**Comparison of crystals of space group Pmm2 by density and volume per atom**

Runs with PBEsol in VASP 6.6.1 give the density and volume per atom of 8 crystals of space group Pmm2 shown below. The formula alone fixes the mean atomic mass, so no calculation enters that column.

```
crystal        density (g/cm³)  volume per atom (Å³)  mean atomic mass (u)
In2Ni6CuAu3               11.1                  15.4                   103
Pd3AsP                     8.0                  17.7                    85
Fe4TeSe3                   7.9                  15.4                    73
Zn2CdHgTe2Se2              6.3                  28.1                   107
Zr2TiNbSi4                 5.5                  16.5                    54
ZnCd3Se2S2                 5.2                  24.9                    78
Al4As2PN                   3.4                  18.3                    38
Ca3AsP                     2.4                  31.5                    45
```

Sorting by volume per atom roughly reverses the order by density: the larger the volume per atom, the lower the density, on the whole. Exceptions exist, among them Zn2CdHgTe2Se2 and Al4As2PN. The volume per atom of Zn2CdHgTe2Se2 is larger (28.1 Å³ versus 18.3 Å³), while its density is higher (6.3 g/cm³ versus 3.4 g/cm³). Density is mean atomic mass over volume per atom. For Zn2CdHgTe2Se2 the volume per atom is larger than for Al4As2PN, but the mean atomic mass is also larger, 107 u against 38 u. That is why Zn2CdHgTe2Se2 ends up denser.